For 13 sheets that contain bromine, the ionisation energy, minimum direct gap and electron affinity were calculated with PBE+D3(BJ) in VASP 6.6.1 and are given in the table.

| crystal | form | ionisation energy (eV) | minimum direct gap (eV) | electron affinity (eV) |
|---|---|---|---|---|
| NbInP2Br2 | single layer | 5.80 | 0.7 | 5.4 |
| LiInI2Br2 | 2 layers | 6.65 | 1.6 | 5.1 |
| ZrBrN | turned 180°, Br over N | 6.17 | 2.0 | 4.6 |
| SbBr3 | 2 layers | 6.59 | 2.4 | 4.2 |
| CdBr2 | 2 layers | 7.20 | 3.0 | 4.2 |
| CaCdBr4 | 2 layers | 7.34 | 3.3 | 4.1 |
| MoTe4Br | 2 layers | 4.87 | 0.9 | 4.0 |
| AuBr | 4 layers | 5.30 | 1.6 | 3.7 |
| LiBiBr2Cl2 | single layer | 6.71 | 3.3 | 3.7 |
| YBr3 | 3 layers | 7.36 | 3.7 | 3.6 |
| CaHBr | 2 layers | 6.87 | 4.2 | 2.7 |
| MgBr2 | 2 layers | 7.31 | 4.7 | 2.6 |
| Mg2Br3Cl | single layer | 7.31 | 4.9 | 2.4 |

The electron affinity tends to fall as the minimum direct gap rises across the table. Compared with AuBr, CdBr2 goes against the tendency. Its minimum direct gap is larger (3.0 eV against 1.6 eV), but its electron affinity is larger (4.2 eV against 3.7 eV).